### Data set: Debye temperature, maximum zone-centre phonon frequency without LO shift and Poisson's ratio of crystals of space group C2 that contain phosphorus

The data set covers 13 crystals of space group C2 that contain phosphorus. For each of them the Debye temperature, maximum zone-centre phonon frequency without LO shift and Poisson's ratio were calculated in UPET 0.3.1 with PET-MAD-S 1.6, and the results are listed in the table.

| crystal | elastic Debye temperature (K) | max. phonon at Γ, no LO shift (cm⁻¹) | Poisson's ratio |
|---|---|---|---|
| Cd2Sn2Sb3P | 200.06 | 301 | 0.31 |
| Al5As2P3 | 463.60 | 423 | 0.25 |
| Cd2Si2AsP3 | 354.08 | 467 | 0.28 |
| In2AsP | 252.77 | 309 | 0.31 |
| Cd2Pb2Sb3P | 163.13 | 272 | 0.33 |
| Cd2Si2Sb3P | 249.83 | 431 | 0.29 |
| Sc2In2P3F3 | 274.61 | 443 | 0.34 |
| B5As2P3 | 844.03 | 772 | 0.15 |
| Ga4P3F3 | 336.52 | 454 | 0.28 |
| Si3Ge3P8 | 407.03 | 487 | 0.26 |
| Al2AsP | 446.60 | 436 | 0.25 |
| Cd2Ge2AsP3 | 305.75 | 365 | 0.29 |
| Cd2Sn2AsP3 | 255.02 | 326 | 0.31 |

In general, the Poisson's ratio runs against the Debye temperature: where the Debye temperature is higher, the Poisson's ratio is usually lower. One departure from this trend is Sc2In2P3F3: its Debye temperature of 274.61 K is higher than that of Cd2Sn2Sb3P (200.06 K), yet its Poisson's ratio, 0.34, is higher than the 0.31 of Cd2Sn2Sb3P.